The table below lists the maximum gap near the Fermi level and maximum atomic spin moment of 7 point defects in crystals that contain zirconium, as calculated with mBJ in VASP. Structural relaxation was carried out earlier with PBE, and the relaxed structures served as input for these calculations.

```
crystal    crystal structure                             defect  max. gap near the Fermi level (eV)  max. spin moment of an atom (μB)
Zr3TiO8                I-42m  Li interstitial, cell of 25 atoms                                 3.4                              0.86
ZrO2                    C2/m                              25% Y                                 3.2                              0.74
Ba2ZrTiO6              Fm-3m                            16.7% N                                 1.0                              0.74
Li2ZrTeO6                 R3         Nb-doped, cell of 40 atoms                                 3.3                              0.30
ZrSi5N8                  I-4         Bi-doped, cell of 28 atoms                                 1.6                              0.22
Zr3HfO8                 Amm2  Li interstitial, cell of 25 atoms                                 4.4                              0.16
ZrHfO4                 I-4m2         Bi-doped, cell of 30 atoms                                 2.6                              0.17
```

The largest maximum atomic spin moment in this set belongs to the Li interstitial in Zr3TiO8 (0.86 μB), and the smallest maximum atomic spin moment belongs to the Li interstitial in Zr3HfO8 (0.16 μB). Sorting the table by maximum gap near the Fermi level does not bring the maximum atomic spin moment into any recognisable order.